## Computed mean nearest-neighbour distance and lattice parameter c for crystals of space group Pmm2 that contain sulfur

The table below lists the mean nearest-neighbour distance and lattice parameter c of 13 crystals of space group Pmm2 that contain sulfur, as calculated with r2SCAN+D3(BJ) in VASP.

| crystal | mean nearest-neighbour distance (Å) | c (Å) |
|---|---|---|
| VReMo2S8 | 2.3658 | 5.49 |
| VWMo2S8 | 2.3763 | 5.50 |
| Nb2ReWS8 | 2.4082 | 5.60 |
| TaNbW2S8 | 2.4311 | 5.63 |
| WMo3S8 | 2.4001 | 5.49 |
| NbReWSnS8 | 2.4428 | 5.77 |
| TaReMo2S8 | 2.4012 | 5.56 |
| TiTa2MoS8 | 2.4345 | 5.73 |
| NbW2MoS8 | 2.4116 | 5.57 |
| TaW3S8 | 2.4129 | 5.57 |
| Ta2ReMoS8 | 2.4202 | 5.62 |
| TaReSn2S8 | 2.4589 | 6.18 |
| Ti2ReWS8 | 2.3906 | 5.65 |

A mean lattice parameter c of 5.57 Å was found for the 7 crystals that contain molybdenum, against 5.73 Å for the rest. On the whole, where the lattice parameter c was larger, the mean nearest-neighbour distance was larger too. Compared with TaW3S8, Ti2ReWS8 had a larger lattice parameter c, 5.65 Å against 5.57 Å, and yet a smaller mean nearest-neighbour distance, 2.3906 Å against 2.4129 Å, contrary to the tendency.